Below are the calculated maximum atomic spin moment and defect formation energy of 9 point defects in crystals that contain tellurium. All values were obtained with PBE+D3(BJ) in GPAW.

```json
[
  {"crystal": "TiWTe2S2", "crystal structure": "P-6m2", "defect": "W vacancy, cell of 23 atoms", "max. spin moment of an atom (μB)": 0.1, "defect formation energy (eV)": 5.76},
  {"crystal": "W4TeSe7", "crystal structure": "P3m1", "defect": "W vacancy (site 2 of 4), cell of 35 atoms", "max. spin moment of an atom (μB)": 0.0, "defect formation energy (eV)": 4.98},
  {"crystal": "WMoTe4", "crystal structure": "P-6m2", "defect": "Te interstitial, cell of 25 atoms", "max. spin moment of an atom (μB)": 0.0, "defect formation energy (eV)": 4.61},
  {"crystal": "WMoTeSe3", "crystal structure": "P3m1", "defect": "Se-on-W antisite (next to 6 Se), cell of 36 atoms", "max. spin moment of an atom (μB)": 0.0, "defect formation energy (eV)": 4.25},
  {"crystal": "ScSb3Te6", "crystal structure": "R3m", "defect": "Te vacancy (site 3 of 6), cell of 29 atoms", "max. spin moment of an atom (μB)": 0.0, "defect formation energy (eV)": 3.36},
  {"crystal": "MnBi2Te2Se2", "crystal structure": "R-3m", "defect": "Se vacancy, cell of 27 atoms", "max. spin moment of an atom (μB)": 4.2, "defect formation energy (eV)": 2.58},
  {"crystal": "LaGaTe3", "crystal structure": "P3m1", "defect": "Te-on-Ga antisite, cell of 35 atoms", "max. spin moment of an atom (μB)": 0.2, "defect formation energy (eV)": 1.62},
  {"crystal": "MnBi2Te4", "crystal structure": "R-3m", "defect": "Te vacancy (next to 3 Bi), cell of 27 atoms", "max. spin moment of an atom (μB)": 4.1, "defect formation energy (eV)": 1.52},
  {"crystal": "VTeSe", "crystal structure": "P-6m2", "defect": "Te-on-Se antisite, cell of 24 atoms", "max. spin moment of an atom (μB)": 0.8, "defect formation energy (eV)": 0.56}
]
```

For the 4 crystals that contain tungsten, the mean maximum atomic spin moment is 0.0 μB. For the remaining crystals it is 1.9 μB. Where the maximum atomic spin moment is larger, the defect formation energy is usually lower. The tendency does not hold for the W vacancy in TiWTe2S2 and the Se-on-W antisite in WMoTeSe3. The maximum atomic spin moment of the W vacancy in TiWTe2S2 is larger, 0.1 μB against 0.0 μB, but its defect formation energy, 5.76 eV, is higher than that of the Se-on-W antisite in WMoTeSe3, 4.25 eV. The Se vacancy in MnBi2Te2Se2 and the Te-on-Se antisite in VTeSe form a further exception: the Se vacancy in MnBi2Te2Se2 has the larger maximum atomic spin moment (4.2 μB against 0.8 μB), yet its defect formation energy is higher than that of the Te-on-Se antisite in VTeSe (2.58 eV against 0.56 eV).

The defects considered are neutral. Their energies are given relative to the pure elements as the source and sink of atoms.